### Calculated ionisation energy and minimum direct gap for films with (100) faces

Below are the ionisation energy and minimum direct gap of 9 films with (100) faces. All values were calculated with PBEsol+D3 using GPAW 26.7.0. Before these calculations, we relaxed all structures with r2SCAN.

```
crystal	crystal structure	film	ionisation energy (eV)	minimum direct gap (eV)
SiGeO4(100)	Cmmm	15.2 Å	8.0	2.854
Ga2O3(100)	C2/m	17.9 Å	7.0	2.183
Cd5SeS4(100)	Imm2	4.2 Å	6.0	2.222
Ga5As3P2(100)	Imm2	5.9 Å	5.2	0.608
AlGa4As4P(100)	Imm2	6.0 Å	5.2	0.604
Mg5Te3Se2(100)	C2/m	18.3 Å	5.1	1.155
Ga2InSbAs2(100)	Imm2	4.2 Å	5.0	1.464
AlGa4Sb5(100)	Imm2	8.7 Å	4.6	0.664
SiC(100)	Pmma	9.0 Å	4.3	0.184
```

On the whole, the minimum direct gap follows the ionisation energy upward, although some crystals may not fit the trend. A case that breaks the pattern is Ga5As3P2(100) next to Ga2InSbAs2(100). Its ionisation energy is higher, 5.2 eV compared with 5.0 eV, and still its minimum direct gap is smaller, 0.608 eV compared with 1.464 eV. The ionisation energy is highest for SiGeO4(100) and lowest for SiC(100), with values of 8.0 eV and 4.3 eV.